**Band gap, volume per atom and effective electron mass of crystals of three elements**

The band gap, volume per atom and effective electron mass shown below were not measured but calculated, with PBE+D3(BJ) in GPAW 26.7.0, for 12 crystals of three elements.

| crystal | band gap (eV) | volume per atom (Å³) | electron mass (mₑ) |
|---|---|---|---|
| Mo4Se7S (P3m1) | 0.57 | 19.38 | 0.60 |
| MgB2Br8 (P-3m1) | 2.11 | 30.29 | 0.57 |
| CuAsCl4 (C2/m) | 0.30 | 22.80 | 0.71 |
| Sn3SeS5 (R3) | 1.05 | 22.96 | 0.37 |
| BiSbBr6 (C2) | 2.28 | 34.73 | 0.61 |
| ZnPb2I6 (P3m1) | 1.42 | 37.74 | 0.58 |
| SbPF10 (P-1) | 4.16 | 14.10 | 1.25 |
| WMoO4 (P-6m2) | 0.43 | 11.45 | 0.66 |
| PtSnS4 (P-3m1) | 0.56 | 20.05 | 0.41 |
| ZnPS3 (C2/m) | 2.05 | 19.31 | 0.29 |
| MgSnO2 (P4mm) | 1.47 | 17.05 | 0.50 |
| TiSn2S6 (P-3m1) | 0.41 | 21.08 | 0.97 |

The effective electron mass and the band gap do not seem to follow each other in any clear way for the crystals listed. Reading down the column, we find that the band gap is largest for SbPF10, at 4.16 eV, and smallest for CuAsCl4, at 0.30 eV. Looking only at the effective electron mass, we could hardly tell Mo4Se7S (0.60 mₑ) from BiSbBr6 (0.61 mₑ). Their band gap, on the other hand, is clearly different, with 0.57 eV and 2.28 eV.